**Crystals that contain sulfur, calculated effective electron mass and Young's modulus**

The 11 crystals that contain sulfur in the table come with their effective electron mass and Young's modulus. These are r2SCAN+rVV10 results from the unnamed code.

```
crystal        structure  electron mass (mₑ)  Young's modulus (GPa)
TiSiS4             P-4m2               1.820                   44.3
Mo2TeSeS2            R3m               0.654                   85.5
MoSeS                R3m               0.627                   88.6
Hf2SeS3             P3m1               0.598                   64.4
SiGeS4             P-4m2               0.427                   52.7
ZrPdS4              P2/m               0.384                   55.3
ZnBe3Te2SeS           Cm               0.317                  106.7
SiPbS4             P-4m2               0.231                   41.7
Mg2Zn3CdSe3S3       P31m               0.191                   60.2
PbS            rock salt               0.165                   84.1
GaIn3Se3S             Pm               0.135                   42.7
```

The largest effective electron mass in the table belongs to TiSiS4, at 1.820 mₑ. The smallest belongs to GaIn3Se3S, at 0.135 mₑ. Sorting by effective electron mass does not bring any clear order into the Young's modulus. The mean effective electron mass is 0.826 mₑ for the 3 crystals that contain silicon. It is 0.384 mₑ for all other entries.